This table gives calculated values of the mean nearest-neighbour distance, density and maximum zone-centre phonon frequency without LO shift for 11 crystals that contain tungsten. The calculations were carried out with PET-OMat-S in UPET 0.3.1.

| crystal | structure | mean nearest-neighbour distance (Å) | density (g/cm³) | max. phonon at Γ, no LO shift (cm⁻¹) |
|---|---|---|---|---|
| HfWO2 | P-6 | 2.1458 | 12.92 | 492.8 |
| HfAlW | P-6m2 | 2.7443 | 12.04 | 217.4 |
| Ta4W3 | R3m | 2.7823 | 16.98 | 172.2 |
| Ta2W | P-3m1 | 2.8030 | 17.29 | 154.4 |
| TiWSi4 | F222 | 2.5138 | 6.87 | 444.5 |
| CrWMo2N4 | P-3m1 | 2.1396 | 10.30 | 572.9 |
| Hf2WSiO8 | Pm | 1.9601 | 8.42 | 839.3 |
| ZrWN2 | P-3m1 | 2.2303 | 11.25 | 760.8 |
| Ta6W | Fmmm | 2.8214 | 16.81 | 161.2 |
| ZrTi2WSi4 | Pm | 2.5095 | 6.55 | 439.8 |
| TiCo8W3 | P-4m2 | 2.4637 | 12.30 | 389.9 |

The mean nearest-neighbour distance ranges from 1.9601 Å for Hf2WSiO8 to 2.8214 Å for Ta6W. A larger mean nearest-neighbour distance usually goes together with a lower maximum zone-centre phonon frequency without LO shift in this table. The comparison of TiWSi4 with TiCo8W3 runs against this pattern. Although TiWSi4 has a larger mean nearest-neighbour distance (2.5138 Å versus 2.4637 Å), its maximum zone-centre phonon frequency without LO shift of 444.5 cm⁻¹ is higher than that of TiCo8W3 (389.9 cm⁻¹).